For 12 crystals that contain lead, the minimum optical phonon frequency, density and volume per atom were calculated with r2SCAN using the unnamed plane-wave code, and the results are given in the following table.

| crystal | structure | min. optical phonon at Γ (cm⁻¹) | density (g/cm³) | volume per atom (Å³) |
|---|---|---|---|---|
| Si2PbN4 | I-42d | 111.69 | 6.46 | 11.731 |
| SiPbC2 | P3m1 | 143.52 | 7.65 | 14.067 |
| BaZr2PbO6 | Pmm2 | 40.52 | 7.00 | 14.788 |
| PbF2 | fluorite | 104.65 | 7.85 | 17.294 |
| Co2Sn3Pb | Fmm2 | 87.75 | 10.10 | 18.671 |
| LiGePb | P6_3/mmc | 25.68 | 7.06 | 22.482 |
| Si4Ge5Pb | I-4m2 | 39.07 | 4.91 | 23.070 |
| ZnPbP2 | I-42d | 63.10 | 5.82 | 23.871 |
| LaAuPb | P6_3mc | 53.02 | 10.99 | 27.351 |
| SnPb | R-3m | 25.77 | 9.21 | 29.370 |
| SiSn2Pb | P2_1/m | 25.89 | 6.03 | 32.523 |
| La5Pb3 | P6_3/mcm | 11.79 | 7.69 | 35.524 |

Of the crystals in the table, La5Pb3 had the largest volume per atom, at 35.524 Å³, and Si2PbN4 the smallest, at 11.731 Å³. Crystals with a larger volume per atom tended to have a lower minimum optical phonon frequency. Compared with LiGePb, LaAuPb had a larger volume per atom, 27.351 Å³ against 22.482 Å³, and yet a higher minimum optical phonon frequency, 53.02 cm⁻¹ against 25.68 cm⁻¹, contrary to the tendency.